Table: Young's modulus, band gap and formation energy of crystals that contain arsenic

I've put the Young's modulus, band gap and formation energy of 9 crystals that contain arsenic into the table below. The figures come from PBEsol calculations run in SIESTA.

| crystal | structure | Young's modulus (GPa) | band gap (eV) | formation energy (eV/atom) |
|---|---|---|---|---|
| Na3AsSe4 | I-43m | 24.06 | 0.191 | −0.72 |
| NaLi2As | Heusler | 71.45 | 1.093 | −0.63 |
| AlGa2As2P | Imm2 | 109.72 | 1.279 | −0.39 |
| Al3CuAs2Te2 | P-4m2 | 78.53 | 0.839 | −0.32 |
| Mg2SiSnAs4 | I-4 | 62.39 | 1.015 | −0.27 |
| Al2SbAs | P-4m2 | 84.03 | 0.694 | −0.26 |
| Al2SbAs | P-6m2 | 80.42 | 0.000 | −0.12 |
| AlBSbAs | Pmm2 | 120.77 | 0.000 | 0.16 |
| WAs | I4_1md | 233.04 | 0.000 | 0.18 |

There is a general tendency for the formation energy to be higher where the Young's modulus is higher. AlGa2As2P has a higher Young's modulus than Mg2SiSnAs4 (109.72 GPa against 62.39 GPa), but its formation energy, −0.39 eV/atom, is lower than that of Mg2SiSnAs4, −0.27 eV/atom. Of all the crystals here, WAs has the highest Young's modulus (233.04 GPa) and Na3AsSe4 the lowest (24.06 GPa).

Bear in mind that these calculations say nothing about whether every one of these crystals can be made. Some are known only as predictions.